The table holds 13 crystals that contain sodium with their formation energy, minimum direct gap, mean nearest-neighbour distance and density, all calculated with r2SCAN using VASP.

```json
[
  {"crystal": "RbNaSe (half-Heusler)", "formation energy (eV/atom)": -1.15, "minimum direct gap (eV)": 2.40, "mean nearest-neighbour distance (Å)": 3.268, "density (g/cm³)": 2.9},
  {"crystal": "Na3YMgSe4 (P-43m)", "formation energy (eV/atom)": -1.35, "minimum direct gap (eV)": 2.99, "mean nearest-neighbour distance (Å)": 2.726, "density (g/cm³)": 3.2},
  {"crystal": "NaAuBrCl (R3m)", "formation energy (eV/atom)": -0.95, "minimum direct gap (eV)": 0.29, "mean nearest-neighbour distance (Å)": 2.627, "density (g/cm³)": 4.8},
  {"crystal": "NaAsIN (R3m)", "formation energy (eV/atom)": 0.03, "minimum direct gap (eV)": 1.15, "mean nearest-neighbour distance (Å)": 2.532, "density (g/cm³)": 5.1},
  {"crystal": "NaCdF3 (cubic perovskite)", "formation energy (eV/atom)": -2.48, "minimum direct gap (eV)": 5.24, "mean nearest-neighbour distance (Å)": 2.366, "density (g/cm³)": 3.8},
  {"crystal": "NaSbF4 (R-3m)", "formation energy (eV/atom)": -2.58, "minimum direct gap (eV)": 4.08, "mean nearest-neighbour distance (Å)": 2.275, "density (g/cm³)": 4.4},
  {"crystal": "BaNaTiNbO6 (F-43m)", "formation energy (eV/atom)": -3.10, "minimum direct gap (eV)": 2.08, "mean nearest-neighbour distance (Å)": 2.145, "density (g/cm³)": 5.3},
  {"crystal": "Na2HgO2 (I4/mmm)", "formation energy (eV/atom)": -1.22, "minimum direct gap (eV)": 2.15, "mean nearest-neighbour distance (Å)": 2.121, "density (g/cm³)": 6.1},
  {"crystal": "NaLuCo4O8 (F-43m)", "formation energy (eV/atom)": -1.80, "minimum direct gap (eV)": 1.68, "mean nearest-neighbour distance (Å)": 1.946, "density (g/cm³)": 6.4},
  {"crystal": "RbNaBeF4 (P6_3)", "formation energy (eV/atom)": -3.26, "minimum direct gap (eV)": 7.11, "mean nearest-neighbour distance (Å)": 1.828, "density (g/cm³)": 2.8},
  {"crystal": "Na3TaO8 (I-42m)", "formation energy (eV/atom)": -1.53, "minimum direct gap (eV)": 3.40, "mean nearest-neighbour distance (Å)": 1.763, "density (g/cm³)": 4.3},
  {"crystal": "NaClO4 (F-43m)", "formation energy (eV/atom)": -0.52, "minimum direct gap (eV)": 5.32, "mean nearest-neighbour distance (Å)": 1.711, "density (g/cm³)": 2.1},
  {"crystal": "NaNO2 (Imm2)", "formation energy (eV/atom)": -0.96, "minimum direct gap (eV)": 2.95, "mean nearest-neighbour distance (Å)": 1.556, "density (g/cm³)": 2.2}
]
```

The minimum direct gap runs from 0.29 eV for NaAuBrCl up to 7.11 eV for RbNaBeF4. I see a tendency for the density to be lower where the minimum direct gap is larger. NaCdF3 and NaNO2 do not fit the trend: minimum direct gap 5.24 eV against 2.95 eV, yet density 3.8 g/cm³ against 2.2 g/cm³, so the density of NaCdF3 is higher. Taking only the 3 crystals that contain fluorine, I get a mean minimum direct gap of 5.48 eV. The others give 2.44 eV.